For each of 9 point defects in crystals that contain phosphorus, the table gives the maximum shift of a host atom, defect formation energy and outward shift of the neighbours as calculated with PET-OMat-S in UPET.

```
crystal,crystal structure,defect,max. shift of a host atom (Å),defect formation energy (eV),mean outward shift of neighbours (Å)
GaIn3P4,P-43m,"In-on-Ga antisite, cell of 32 atoms",0.15,0.29,0.147
Al2Ga3InP6,R3,"Ga-on-P antisite (site 3 of 4), cell of 24 atoms",0.16,2.46,0.100
Ga2AsP,P-4m2,"Ga-on-P antisite, cell of 32 atoms",0.08,2.18,0.071
Na6AsPS8,P-4,"As-on-S antisite (next to 1 P), cell of 32 atoms",0.25,2.29,0.044
Al2In3As3P2,R3m,"As vacancy (site 2 of 3), cell of 29 atoms",0.57,3.43,-0.086
Cs4PBr,R-3m,"Cs vacancy (next to 1 Br, 6 Cs and 3 P), cell of 23 atoms",0.45,0.78,-0.140
Al5GaAs2P4,Cm,"As vacancy (next to 2 Al and 2 Ga), cell of 35 atoms",0.29,3.25,-0.176
ZnGeP2,P-4m2,"Zn vacancy, cell of 31 atoms",0.26,2.57,-0.237
Al2SbP,P3m1,"Al vacancy (next to 1 P and 3 Sb), cell of 35 atoms",0.45,2.03,-0.356
```

- Crystals with a larger outward shift of the neighbours mostly have a smaller maximum shift of a host atom.
- Against this trend, the As vacancy in Al2In3As3P2 has a maximum shift of a host atom of 0.57 Å, which is larger than the 0.26 Å of the Zn vacancy in ZnGeP2, although its outward shift of the neighbours of -0.086 Å is larger than the -0.237 Å of the Zn vacancy in ZnGeP2.
- At the top of the maximum shift of a host atom range is the As vacancy in Al2In3As3P2 with 0.57 Å, and at the bottom is the Ga-on-P antisite in Ga2AsP with 0.08 Å.

For the neutral defects listed, the energies are given for atoms exchanged with the pure elements.